# Ionisation energy, electron affinity and band gap of films with (100) faces

The ionisation energy, electron affinity and band gap given below for 12 films with (100) faces come from calculations with HSE06@PBE in GPAW. We took structures that had already been relaxed with PBEsol.

```
crystal            crystal structure    film  ionisation energy (eV)  electron affinity (eV)  band gap (eV)
AlGa2As3(100)                   Imm2   6.0 Å                     5.5                    4.67            0.8
YAgTe2(100)                  P-42_1m  10.4 Å                     5.6                    4.29            1.3
AlGaAg2As2I2(100)                 C2  12.3 Å                     5.4                    3.85            1.6
InAlN2(100)                   Pna2_1  14.3 Å                     6.2                    4.01            2.1
MgZnHgTe3(100)                  Imm2   4.5 Å                     5.7                    3.21            2.5
K2HgO2(100)                   I4/mmm   7.8 Å                     4.1                    1.35            2.7
Rb2S3(100)                    Cmc2_1   7.4 Å                     5.2                    2.39            2.8
Mg3Se2S(100)                   I-4m2   8.3 Å                     6.9                    3.10            3.8
GeO2(100)                   P4_2/mnm   6.6 Å                     9.8                    5.88            3.9
YTaO4(100)                      P2_1   5.1 Å                     7.9                    3.21            4.7
LiSiNO(100)                   Pca2_1  10.4 Å                     7.0                    1.92            5.1
SiO2(100)                     rutile  12.6 Å                    10.0                    3.29            6.7
```

There is a general tendency for the ionisation energy to be higher where the band gap is larger. K2HgO2(100) and YAgTe2(100) run against this tendency. Although the band gap of K2HgO2(100) is larger, 2.7 eV as against 1.3 eV, its ionisation energy (4.1 eV) is lower than that of YAgTe2(100) (5.6 eV). Taken as a group, the 5 crystals that contain oxygen average 4.6 eV in band gap, against 2.1 eV for all other entries.